## Table of surface energy and mean nearest-neighbour distance for films with (001) faces that contain oxygen

I calculated the surface energy and mean nearest-neighbour distance of 12 films with (001) faces that contain oxygen with SevenNet-l3i5, using SevenNet, and the table lists the results.

| crystal | crystal structure | film | surface energy (J/m²) | mean nearest-neighbour distance (Å) |
|---|---|---|---|---|
| CdO(001) | rock salt | 16.7 Å | 0.5 | 2.3760 |
| Sr2TiO4(001) | I4/mmm | 12.5 Å | 0.6 | 2.1456 |
| MgZnO2(001) | I4_1/amd | 10.6 Å | 0.7 | 2.1200 |
| HfCdO3(001) | C2/m | 21.2 Å | 0.9 | 2.0701 |
| SnO2(001) | rutile | 9.7 Å | 1.7 | 2.0271 |
| GaInO3(001) | C2/m | 11.8 Å | 1.2 | 1.9136 |
| ZrTiO4(001) | I4_1/a | 5.2 Å | 0.7 | 1.8988 |
| Al4GeO8(001) | C2/m | 7.6 Å | 1.3 | 1.7978 |
| ZrSiO4(001) | I4_1/a | 8.0 Å | 0.9 | 1.7472 |
| LiAlO2(001) | P4_12_12 | 4.7 Å | 1.6 | 1.7469 |
| SiO2(001) | rutile | 6.7 Å | 2.6 | 1.7176 |
| SiGeO4(001) | P2_1/c | 7.0 Å | 1.4 | 1.7093 |

I find the highest surface energy for SiO2(001) and the lowest for CdO(001), at 2.6 J/m² and 0.5 J/m² respectively. On the whole, the surface energy is lower where the mean nearest-neighbour distance is larger. Compare SnO2(001) and ZrSiO4(001). Although the mean nearest-neighbour distance of SnO2(001) (2.0271 Å) is larger than that of ZrSiO4(001) (1.7472 Å), the surface energy of SnO2(001) (1.7 J/m²) is higher than that of ZrSiO4(001) (0.9 J/m²).